The table below gives calculated band gaps for 13 crystals that contain gallium, obtained with revPBE+D3(BJ) as implemented in GPAW 26.7.0. Before these calculations, all geometries had been optimised using PBE. The mean atomic mass is not a calculated result. It follows directly from the chemical formula.

```
crystal,mean atomic mass (u),band gap (eV)
GaIn3Sb3P (Pmm2),101,0.00
Ga3AlN4 (P3m1),37,2.26
GaIn2As2P (I-4m2),80,0.00
GaIn2As2N (I-4m2),77,0.00
AlGa4P5 (Imm2),46,1.72
GaSb (zinc blende),96,0.00
Al2GaInO6 (R3),33,3.03
LuAlGa2Se6 (R3),82,0.27
Ga2SbAs (R3m),84,0.00
GaP (zinc blende),50,1.70
Al2GaInS6 (R3),43,1.37
GaN (wurtzite),42,1.84
Ga5SbP4 (Imm2),59,0.58
```

There is a broad tendency for a higher mean atomic mass to go with a smaller band gap. LuAlGa2Se6 and GaIn2As2N go against this tendency. The mean atomic mass of LuAlGa2Se6 is higher (82 u compared with 77 u), but its band gap, at 0.27 eV, is larger than the 0.00 eV of GaIn2As2N. Of the crystals in the table, 3 contain arsenic. Their mean band gap is 0.00 eV, whereas the others average 1.28 eV.